### A table of ionisation energy, electron affinity, mean nearest-neighbour distance and band gap for films with (001) faces that contain oxygen

All values in the table are calculated results: the ionisation energy, electron affinity, mean nearest-neighbour distance and band gap of 7 films with (001) faces that contain oxygen, obtained with PBEsol in CP2K.

| crystal | crystal structure | film | ionisation energy (eV) | electron affinity (eV) | mean nearest-neighbour distance (Å) | band gap (eV) |
|---|---|---|---|---|---|---|
| LiScO2(001) | P4_12_12 | 8.2 Å | 5.12 | 1.60 | 1.92 | 3.52 |
| LuScO3(001) | C2/m | 11.7 Å | 6.05 | 2.23 | 2.10 | 3.82 |
| BaSnPbO4(001) | – | 13 Å, Pb at the surface | 4.80 | 2.47 | 2.26 | 2.33 |
| HfO2(001) | P2_1/c | 5.2 Å | 7.26 | 3.04 | 1.96 | 4.22 |
| TiO2(001) | I4_1/amd | 19.1 Å | 6.27 | 4.93 | 1.93 | 1.34 |
| SnO2(001) | Pa-3 | 5.2 Å | 7.40 | 6.53 | 2.05 | 0.86 |
| GeO2(001) | rutile | 7.2 Å | 7.18 | 6.84 | 1.86 | 0.34 |

Crystals with a larger electron affinity mostly have a smaller band gap. HfO2(001) and LiScO2(001) depart from this pattern. The electron affinity is larger for HfO2(001) (3.04 eV) than for LiScO2(001) (1.60 eV), yet the band gap of HfO2(001), at 4.22 eV, is larger than the 3.52 eV found for LiScO2(001). Looking at the electron affinity, the two ends are GeO2(001) (6.84 eV) and LiScO2(001) (1.60 eV).